Minimum direct gap and surface energy of films that contain copper from calculation

We calculate the minimum direct gap and surface energy of 17 films that contain copper with r2SCAN, using the unnamed code, and collect the results in the table below.

```
crystal,crystal structure,film,minimum direct gap (eV),surface energy (J/m²)
SrCu2SiS4(100),I-42m,6.1 Å,1.70,0.40
CaCu2S2(11-20),P-3m1,7.7 Å,1.57,0.66
SrCuAs(11-20),P6_3/mmc,4.2 Å,1.12,0.90
CuAgI2(11-20),P3m1,10.8 Å,1.74,0.07
CuPbAsO4(001),P-1,15.0 Å,1.85,0.78
In2CuAgTe2Se2(100),C2,12.2 Å,0.94,0.57
Cu2SiS3(100),Cmc2_1,16.2 Å,1.99,0.26
ScIn2Cu3O6(010),C2/m,4.9 Å,0.97,1.13
AlInCu2O4(11-20),P-3m1,7.8 Å,0.53,0.91
ScInCu2O4(11-20),P-3m1,8.1 Å,0.80,1.13
Al2CuAsSe2(100),I-4m2,3.9 Å,1.22,0.52
CuI(110),zinc blende,19.0 Å,1.87,0.14
ScGaCu2O4(11-20),P-3m1,6.2 Å,1.37,1.03
InCuO2(11-20),R-3m,6.7 Å,0.55,1.05
GaCuO2(100),Pna2_1,10.7 Å,0.56,0.92
Al2CuAgTe4(100),I-42m,12.1 Å,1.00,0.78
CaCuP(11-20),P6_3/mmc,4.0 Å,1.22,1.16
```

Cu2SiS3(100) has the largest minimum direct gap in the table, 1.99 eV, and AlInCu2O4(11-20) has the smallest, 0.53 eV. In general, a higher surface energy goes with a smaller minimum direct gap in this table. ScGaCu2O4(11-20) does not fit this tendency: its surface energy is higher than that of In2CuAgTe2Se2(100) (1.03 J/m² against 0.57 J/m²), yet its minimum direct gap is larger, 1.37 eV against 0.94 eV. Averaged over the 5 crystals that contain indium, the minimum direct gap comes to 0.76 eV. The other crystals give a mean of 1.43 eV.